Films that contain aluminium: surface energy and mean nearest-neighbour distance

Here are calculated values for 18 films that contain aluminium, covering surface energy and mean nearest-neighbour distance, obtained with EAM using LAMMPS 22 Jul 2025.

```
crystal,crystal structure,film,surface energy (J/m²),mean nearest-neighbour distance (Å)
Al3Cu(10-10),P-3m1,7.2 Å,0.94,2.57
AlAg3(100),I4/mmm,8.0 Å,1.00,2.83
Al5Ni(001),P2/m,6.6 Å,1.02,2.62
ZrAl3(100),I4/mmm,8.0 Å,1.02,2.88
Al3Ag(001),C2/m,9.9 Å,1.08,2.76
TiAl2(001),I4_1/amd,12.1 Å,1.09,2.82
Al3Cu2(11-20),P-3m1,8.2 Å,1.10,2.44
Al7Cu(11-20),R-3m,7.1 Å,1.12,2.72
TiAl(110),P4/mmm,12.0 Å,1.18,2.81
Al4Cu3(100),C2/m,17.4 Å,1.21,2.56
Al2CuAg2(001),Immm,13.6 Å,1.25,2.72
Al2Cu(10-10),P-3m1,7.4 Å,1.28,2.63
Al5Ni2(110),C2/m,10.6 Å,1.42,2.51
AlCu(11-20),WC type,12.4 Å,1.42,2.56
AlFeCo2(110),P4/mmm,6.1 Å,1.68,2.45
AlNi(10-10),R-3m,7.1 Å,1.78,2.44
Al2CoNi(100),P2_1,4.6 Å,2.56,2.40
Al3CoNi2(10-10),P-3m1,14.0 Å,2.58,2.43
```

On the whole, a higher surface energy goes along with a smaller mean nearest-neighbour distance in this set. This does not hold for TiAl(110) and Al3Cu(10-10): the surface energy of TiAl(110) is higher (1.18 J/m² compared with 0.94 J/m²), but its mean nearest-neighbour distance is larger, 2.81 Å against 2.57 Å. Likewise, the surface energy of Al2Cu(10-10) is higher than that of Al3Cu2(11-20) (1.28 J/m² compared with 1.10 J/m²), although its mean nearest-neighbour distance (2.63 Å) is larger than the 2.44 Å found for Al3Cu2(11-20). ZrAl3(100) has the largest mean nearest-neighbour distance in the table at 2.88 Å, while Al2CoNi(100) has the smallest at 2.40 Å.